## Calculated minimum direct gap and formation energy of crystals of space group R-3m that contain sulfur

Listed here are 8 crystals of space group R-3m that contain sulfur together with their minimum direct gap and formation energy, as calculated in ABINIT at the PBEsol level. The mean atomic mass column is derived from the formula, not from the calculations.

```json
[
  {"crystal": "KAsS2", "minimum direct gap (eV)": 1.7, "formation energy (eV/atom)": -0.60, "mean atomic mass (u)": 44.53},
  {"crystal": "KBiS2", "minimum direct gap (eV)": 1.7, "formation energy (eV/atom)": -0.83, "mean atomic mass (u)": 78.05},
  {"crystal": "Na2Li2SO", "minimum direct gap (eV)": 1.8, "formation energy (eV/atom)": -1.13, "mean atomic mass (u)": 17.99},
  {"crystal": "LuAgS2", "minimum direct gap (eV)": 2.1, "formation energy (eV/atom)": -1.28, "mean atomic mass (u)": 86.74},
  {"crystal": "SrMgS2", "minimum direct gap (eV)": 3.1, "formation energy (eV/atom)": -1.79, "mean atomic mass (u)": 44.01},
  {"crystal": "CsLuS2", "minimum direct gap (eV)": 2.6, "formation energy (eV/atom)": -1.86, "mean atomic mass (u)": 93.00},
  {"crystal": "KLuS2", "minimum direct gap (eV)": 3.0, "formation energy (eV/atom)": -1.90, "mean atomic mass (u)": 69.55},
  {"crystal": "KYS2", "minimum direct gap (eV)": 2.9, "formation energy (eV/atom)": -1.95, "mean atomic mass (u)": 48.03}
]
```

KAsS2 has the highest formation energy in the table, at -0.60 eV/atom, while KYS2 has the lowest, at -1.95 eV/atom. Crystals with a larger minimum direct gap generally have a lower formation energy, though not without exception. SrMgS2 does not follow this pattern: its minimum direct gap is larger than that of KYS2 (3.1 eV against 2.9 eV), yet its formation energy is higher (-1.79 eV/atom against -1.95 eV/atom).